# Computed lattice parameter a and lattice parameter b for crystals of space group Pmmm that contain sulfur

Calculated with PBEsol in the unnamed plane-wave code, the lattice parameter a and lattice parameter b of 7 crystals of space group Pmmm that contain sulfur are collected in the table below. Mean atomic masses in the table follow directly from the formulas and are not results of the calculations.

| crystal | a (Å) | mean atomic mass (u) | b (Å) |
|---|---|---|---|
| Zr3HfS8 | 4.3814 | 59.1 | 6.1692 |
| Pb6Te3SeS2 | 4.3723 | 147.4 | 6.2643 |
| Pb2TeS | 4.3396 | 143.5 | 6.2431 |
| Pb4Se3S | 4.2785 | 137.2 | 6.0585 |
| Sn4Se3S | 4.1702 | 93.0 | 5.9065 |
| Cd4Se3S | 3.9332 | 89.8 | 5.5792 |
| Ge4Se3S | 3.8936 | 69.9 | 5.5134 |

Of all entries, Pb6Te3SeS2 shows the largest lattice parameter b and Ge4Se3S the smallest, with 6.2643 Å and 5.5134 Å respectively. Taken over the whole table, a larger lattice parameter a is mostly found together with a larger lattice parameter b. Compare Pb6Te3SeS2 and Zr3HfS8. Although the lattice parameter b of Pb6Te3SeS2 is larger (6.2643 Å against 6.1692 Å), its lattice parameter a (4.3723 Å) is smaller than the 4.3814 Å of Zr3HfS8. Of the entries, 3 contain lead, and their mean lattice parameter b is 6.1886 Å, compared with 5.7921 Å for the remaining crystals.